# Data brief: effective electron mass and Debye temperature of crystals of three elements

The table lists the effective electron mass and Debye temperature of 10 crystals of three elements, calculated with LDA in the unnamed code.

<table>
<tr><th>crystal</th><th>structure</th><th>electron mass (mₑ)</th><th>elastic Debye temperature (K)</th></tr>
<tr><td>Si3SnC4</td><td>P-43m</td><td>0.588</td><td>844.4</td></tr>
<tr><td>MgIn2O4</td><td>spinel</td><td>0.258</td><td>461.8</td></tr>
<tr><td>Ba4I5Cl3</td><td>Pm</td><td>0.643</td><td>159.7</td></tr>
<tr><td>Ba2I2O</td><td>Ibam</td><td>0.502</td><td>146.0</td></tr>
<tr><td>LaScO3</td><td>C2/m</td><td>1.340</td><td>394.3</td></tr>
<tr><td>Pb4ICl7</td><td>Pm</td><td>0.570</td><td>162.7</td></tr>
<tr><td>CaSiF6</td><td>Fm-3m</td><td>0.625</td><td>467.8</td></tr>
<tr><td>PbZrO3</td><td>cubic perovskite</td><td>0.264</td><td>445.6</td></tr>
<tr><td>Sr4ICl7</td><td>Pm</td><td>0.561</td><td>233.5</td></tr>
<tr><td>ZnIn2O4</td><td>spinel</td><td>0.191</td><td>440.0</td></tr>
</table>

Of all the entries, LaScO3 has the largest effective electron mass, at 1.340 mₑ. The smallest effective electron mass, 0.191 mₑ, is found for ZnIn2O4. The data show no evident relation between the Debye temperature and the effective electron mass.